Work function and mean nearest-neighbour distance of films with (100) faces

We ran PBEsol calculations in VASP for 15 films with (100) faces. The table shows the resulting work function and mean nearest-neighbour distance.

<table>
<tr><th>crystal</th><th>crystal structure</th><th>film</th><th>work function (eV)</th><th>mean nearest-neighbour distance (Å)</th></tr>
<tr><td>CaGa(100)</td><td>Cmcm</td><td>3.9 Å</td><td>2.343</td><td>2.74</td></tr>
<tr><td>HfTi(100)</td><td>C2</td><td>6.6 Å</td><td>3.750</td><td>2.83</td></tr>
<tr><td>NdNi2Si2(100)</td><td>I4/mmm</td><td>4.0 Å</td><td>3.982</td><td>2.35</td></tr>
<tr><td>In2SnPbTe4(100)</td><td>–</td><td>7 Å, In at the surface</td><td>4.390</td><td>2.94</td></tr>
<tr><td>CoPd(100)</td><td>Pmmn</td><td>9.2 Å</td><td>4.519</td><td>2.43</td></tr>
<tr><td>WMo3(100)</td><td>C2/m</td><td>4.4 Å</td><td>4.523</td><td>2.55</td></tr>
<tr><td>InNi2Sb(100)</td><td>Pmn2_1</td><td>7.7 Å</td><td>4.560</td><td>2.53</td></tr>
<tr><td>Ti2Pt6Si3Ge(100)</td><td>–</td><td>7 Å, Ti at the surface</td><td>4.604</td><td>2.46</td></tr>
<tr><td>ZrSiTe(100)</td><td>P4/nmm</td><td>3.7 Å</td><td>4.631</td><td>2.66</td></tr>
<tr><td>NiGe(100)</td><td>Pnma</td><td>7.9 Å</td><td>4.688</td><td>2.35</td></tr>
<tr><td>AlGa2Sb3(100)</td><td>Imm2</td><td>6.5 Å</td><td>4.768</td><td>2.65</td></tr>
<tr><td>MnP(100)</td><td>Pnma</td><td>10.3 Å</td><td>4.897</td><td>2.25</td></tr>
<tr><td>Ti3BSe2(100)</td><td>–</td><td>10 Å, B at the surface</td><td>5.043</td><td>2.28</td></tr>
<tr><td>WSnO4(100)</td><td>Cmmm</td><td>13.6 Å</td><td>6.150</td><td>1.95</td></tr>
<tr><td>IrO2(100)</td><td>rutile</td><td>9.0 Å</td><td>6.322</td><td>1.95</td></tr>
</table>

The mean nearest-neighbour distance and the work function mostly run against each other: a larger mean nearest-neighbour distance usually means a smaller work function. ZrSiTe(100) and NdNi2Si2(100) break the trend. With 2.66 Å, the mean nearest-neighbour distance of ZrSiTe(100) is larger than the 2.35 Å of NdNi2Si2(100). The work function of ZrSiTe(100) is larger, though: 4.631 eV against 3.982 eV.